CP2K 2026.2 was used with PBE to calculate the work function and density of states near the Fermi level of the 13 films with (110) faces tabulated below. All structures were relaxed with PBEsol in an earlier step, and were not relaxed again for these calculations.

| crystal | crystal structure | film | work function (eV) | DOS within 0.2 eV of the Fermi level (states/eV per atom) |
|---|---|---|---|---|
| TiIn(110) | P4/mmm | 10.5 Å | 4.1 | 0.972 |
| CuPtO2(110) | Pmna | 4.9 Å | 5.1 | 0.633 |
| AlCo(110) | CsCl type | 8.0 Å | 4.9 | 0.701 |
| Ta5As4(110) | I4/m | 20.8 Å | 4.0 | 0.407 |
| ReMoTe2S2(110) | Imm2 | 15.0 Å | 4.7 | 0.308 |
| Li(110) | bcc | 4.9 Å | 3.4 | 0.511 |
| BaHg(110) | CsCl type | 14.4 Å | 2.5 | 0.794 |
| SnSb(110) | rock salt | 17.2 Å | 4.4 | 0.518 |
| ZrTi2N2O(110) | I4mm | 8.7 Å | 2.4 | 0.495 |
| CoSi2(110) | – | 9 Å, Si at the surface | 4.9 | 0.547 |
| NbC(110) | rock salt | 9.4 Å | 3.8 | 0.412 |
| HfTiSi2Ge2(110) | F222 | 8.6 Å | 4.0 | 0.597 |
| Li2GaIr(110) | F-43m | 8.4 Å | 3.7 | 0.439 |

Within this table, work function and density of states near the Fermi level show no clear relationship. The highest density of states near the Fermi level in the table belongs to TiIn(110) (0.972 states/eV per atom), and the lowest to ReMoTe2S2(110) (0.308 states/eV per atom). The 3 crystals that contain titanium have a mean density of states near the Fermi level of 0.688 states/eV per atom. For the remaining entries the mean is 0.527 states/eV per atom.